We calculated the volume per atom and density of 8 crystals of space group P4/mmm that contain sulfur with SCAN, using VASP 6.6.1, and collect the results here. The mean atomic mass is included for reference and follows from the formula, not from any calculation.

```
crystal  volume per atom (Å³)  mean atomic mass (u)  density (g/cm³)
KCu4S3                  17.07                 48.68            4.735
Ga2TeS                  21.53                 74.78            5.767
GeSnTeS                 26.03                 87.75            5.598
Ca2TeS                  27.97                 59.95            3.559
Pb2TeS                  30.57                143.51            7.795
NbSF2                   19.84                 40.74            3.409
Pb2SeS                  27.69                131.36            7.876
LaYS2                   23.29                 72.98            5.205
```

As a rule, the mean atomic mass is higher where the volume per atom is larger, with some exceptions. One exception is Ca2TeS, with a volume per atom of 27.97 Å³ and a mean atomic mass of 59.95 u, compared with Ga2TeS, with a volume per atom of 21.53 Å³ and a mean atomic mass of 74.78 u. Its volume per atom is larger, but its mean atomic mass is lower. In this table, Pb2TeS has the largest volume per atom, at 30.57 Å³, and KCu4S3 the smallest, at 17.07 Å³.